The table below gives gap between filled and empty levels and maximum atomic spin moment for 10 point defects in crystals that contain yttrium, calculated with r2SCAN using VASP 6.6.1. The crystal structures were relaxed beforehand with a different method, PBE.

```
crystal    crystal structure                                            defect  gap between filled and empty levels (eV)  max. spin moment of an atom (μB)
LuYTa2O8                  P2                 Li interstitial, cell of 25 atoms                                     0.000                             0.476
YTaO4                   C2/c                      Ta vacancy, cell of 23 atoms                                     0.107                             1.031
Y2TaNbO8                  C2  Nb-on-Y antisite (site 2 of 2), cell of 24 atoms                                     0.330                             1.409
Y2Si2O7                 C2/m                                          16.7% Ga                                     0.188                             0.365
LaYAl2O6                 R32                      La vacancy, cell of 39 atoms                                     0.000                             0.364
YAlO3                     R3                                           16.7% P                                     0.554                             0.337
YNbO4                   P2_1                  Y interstitial, cell of 25 atoms                                     0.138                             0.585
YScAlN3                 P3m1                         C-doped, cell of 24 atoms                                     0.000                             0.317
YSc2Al2N5               C2/m                  H interstitial, cell of 31 atoms                                     0.200                             0.131
Y2O3                    Ia-3                        Mg-doped, cell of 40 atoms                                     0.000                             0.066
```

In this table the maximum atomic spin moment and the gap between filled and empty levels show no clear relation.